## Lattice parameter a and minimum direct gap of crystals of space group P-4m2

Below are lattice parameter a and minimum direct gap of 12 crystals of space group P-4m2. None of the values is measured. They were computed in GPAW 26.7.0 with PBE+D3. The mean atomic mass is not a calculated result. It follows from the formula.

| crystal | a (Å) | mean atomic mass (u) | minimum direct gap (eV) |
|---|---|---|---|
| Pb2TeSe | 4.982 | 155.2 | 0.779 |
| Cd2TeSe | 4.468 | 107.8 | 0.509 |
| CdHgBr4 | 4.150 | 105.4 | 1.804 |
| Zn2TeSe | 4.165 | 84.3 | 1.002 |
| Cd2SeS | 4.224 | 84.0 | 0.788 |
| AlGa2InAs4 | 4.114 | 72.6 | 0.337 |
| GaIn3P4 | 4.101 | 67.3 | 0.700 |
| SiPbC2 | 3.373 | 64.8 | 1.066 |
| CdZnS2 | 3.946 | 60.5 | 1.469 |
| Al2SbP | 4.116 | 51.7 | 0.641 |
| Al2AsP | 3.956 | 40.0 | 1.452 |
| GaAlP2 | 3.890 | 39.7 | 1.725 |

- The lattice parameter a and the mean atomic mass tend to rise together. Crystals with a larger lattice parameter a mostly have a higher mean atomic mass.
- Al2AsP and SiPbC2 form an exception. Al2AsP has a larger lattice parameter a (3.956 Å against 3.373 Å). Its mean atomic mass is lower all the same (40.0 u against 64.8 u).
- No crystal here exceeds Pb2TeSe in lattice parameter a, at 4.982 Å. None falls below SiPbC2, at 3.373 Å.
- CdHgBr4 and Al2SbP match closely in lattice parameter a (4.150 Å, 4.116 Å). They part clearly in mean atomic mass (105.4 u, 51.7 u).
- Of the crystals listed, 3 contain tellurium. On average, their lattice parameter a is 4.538 Å. For the others it is 3.986 Å.